The table below lists the formation energy, mean nearest-neighbour distance and density of 12 crystals that contain oxygen, calculated with SevenNet-l3i5 in SevenNet. Mean atomic masses were not computed in this study but derived from the formulas.

| crystal | formation energy (eV/atom) | mean atomic mass (u) | mean nearest-neighbour distance (Å) | density (g/cm³) |
|---|---|---|---|---|
| Ba3Ti2TaO9 (Cmmm) | -3.0488 | 55.5 | 2.181 | 6.8 |
| KTaO3 (C2/m) | -2.6536 | 53.6 | 2.077 | 5.4 |
| HfGeO4 (I4_1/a) | -2.5963 | 52.5 | 1.850 | 8.3 |
| MgCd2O3 (Cm) | -1.5325 | 49.5 | 2.091 | 5.4 |
| MgCd3Cu2O6 (P3m1) | -1.0508 | 48.7 | 2.081 | 5.7 |
| LaY2AlO6 (P3m1) | -3.0792 | 44.0 | 2.198 | 5.5 |
| Sc3ZnO (Pm-3m) | -1.4816 | 43.2 | 2.373 | 4.3 |
| Mg2SnO3 (Immm) | -1.9103 | 35.9 | 2.135 | 5.0 |
| ZrSiGe2O8 (Pmmm) | -2.1164 | 32.7 | 1.895 | 5.2 |
| SrCaTi2O6 (Imm2) | -3.1329 | 31.9 | 2.032 | 4.4 |
| Al2SnO5 (Pnma) | -2.3817 | 31.6 | 1.821 | 4.3 |
| Mg2ScNbO6 (P4/mmm) | -2.3678 | 28.2 | 2.092 | 3.6 |

The highest formation energy in the table, -1.0508 eV/atom, is found for MgCd3Cu2O6. At the other end, SrCaTi2O6 has the lowest formation energy, -3.1329 eV/atom. Set against the density, the formation energy of these crystals shows no evident trend.